The table gives density of states near the Fermi level, work function and net spin moment per atom of 12 films with (10-10) faces. These are calculated values, obtained with PBE in GPAW.

| crystal | crystal structure | film | DOS within 0.2 eV of the Fermi level (states/eV per atom) | work function (eV) | net moment per atom (μB) |
|---|---|---|---|---|---|
| CoPt(10-10) | R-3m | 4.7 Å | 1.257 | 5.037 | 1.2 |
| MnCdTe2(10-10) | P-3m1 | 14.7 Å | 0.316 | 4.830 | 1.2 |
| CrGeTe2(10-10) | P-3m1 | 3.6 Å | 0.525 | 4.790 | 1.0 |
| VP(10-10) | NiAs type | 8.1 Å | 0.821 | 4.757 | 0.2 |
| Fe2Si(10-10) | P-3m1 | 13.6 Å | 0.664 | 4.616 | 0.9 |
| Cr3Ge3Te4S2(10-10) | – | 11 Å, S at the surface | 0.353 | 4.587 | 1.0 |
| MnNiTe2(10-10) | P-3m1 | 3.5 Å | 0.690 | 4.571 | 1.0 |
| TiCrS2(10-10) | P-3m1 | 5.9 Å | 0.351 | 4.466 | 1.0 |
| Fe3Si2Ge(10-10) | – | 7 Å, Ge at the surface | 0.866 | 4.457 | 0.6 |
| FeBC(10-10) | P6_3mc | 7.1 Å | 0.549 | 4.172 | 0.8 |
| TiAgGe(10-10) | P-62m | 11.7 Å | 0.806 | 3.857 | 0.1 |
| Ti2CrN3(10-10) | P-3m1 | 10.4 Å | 0.435 | 3.702 | 0.3 |

Sorting by work function roughly sorts by net spin moment per atom too. A larger work function mostly means a larger net spin moment per atom. Compare VP(10-10) and TiCrS2(10-10). Work function: 4.757 eV and 4.466 eV. Net spin moment per atom: 0.2 μB and 1.0 μB. So VP(10-10) has the larger work function but the smaller net spin moment per atom.